Here are 13 cadmium vacancies with their outward shift of the neighbours and maximum shift of a host atom. The values come from Stillinger-Weber calculations run in LAMMPS.

| crystal | crystal structure | defect | mean outward shift of neighbours (Å) | max. shift of a host atom (Å) |
|---|---|---|---|---|
| CdHg3Se4 | P-42m | Cd vacancy, −0.5% biaxial strain in the (001) plane, cell of 31 atoms | -0.6 | 0.56 |
| Zn3Cd2HgTe6 | P3m1 | Cd vacancy (site 2 of 2), cell of 35 atoms | -0.5 | 0.56 |
| ZnCd2Te3 | P3m1 | Cd vacancy (site 2 of 2), cell of 23 atoms | -0.5 | 0.61 |
| Cd4Te3Se | R3m | Cd vacancy (site 2 of 2), −3% biaxial strain in the (111) plane, cell of 31 atoms | -0.4 | 0.52 |
| ZnCd3HgSe5 | Cm | Cd vacancy (site 2 of 4), cell of 39 atoms | -0.3 | 0.52 |
| Zn2Cd2HgS5 | R3m | Cd vacancy (site 2 of 2), cell of 29 atoms | -0.3 | 0.44 |
| Cd4Se3S | P3m1 | Cd vacancy (site 3 of 4), cell of 31 atoms | 0.0 | 0.02 |
| Cd3SeS2 | Cm | Cd vacancy (site 5 of 6), cell of 35 atoms | 0.0 | 0.05 |
| CdHgS2 | R3m | Cd vacancy, cell of 27 atoms | 0.0 | 0.01 |
| Cd6Se5S | R3 | Cd vacancy (site 4 of 4), cell of 23 atoms | 0.0 | 0.06 |
| ZnCd6S7 | Cm | Cd vacancy (site 4 of 6), cell of 27 atoms | 0.0 | 0.12 |
| Cd3HgTe2Se2 | P3m1 | Cd vacancy (site 3 of 3), cell of 31 atoms | 0.0 | 0.07 |
| CdHg2Te2Se | P3m1 | Cd vacancy, cell of 23 atoms | 0.1 | 0.09 |

There is a general tendency for the maximum shift of a host atom to be smaller where the outward shift of the neighbours is larger, with some exceptions. It doesn't hold for the Cd vacancy in CdHg2Te2Se and the Cd vacancy in Cd4Se3S. With 0.1 Å against 0.0 Å, the Cd vacancy in CdHg2Te2Se has the larger outward shift of the neighbours of the two, yet its maximum shift of a host atom (0.09 Å) is larger than that of the Cd vacancy in Cd4Se3S (0.02 Å). Taking the 6 crystals that contain sulfur as one group, their mean maximum shift of a host atom is 0.12 Å, while the other crystals average 0.42 Å.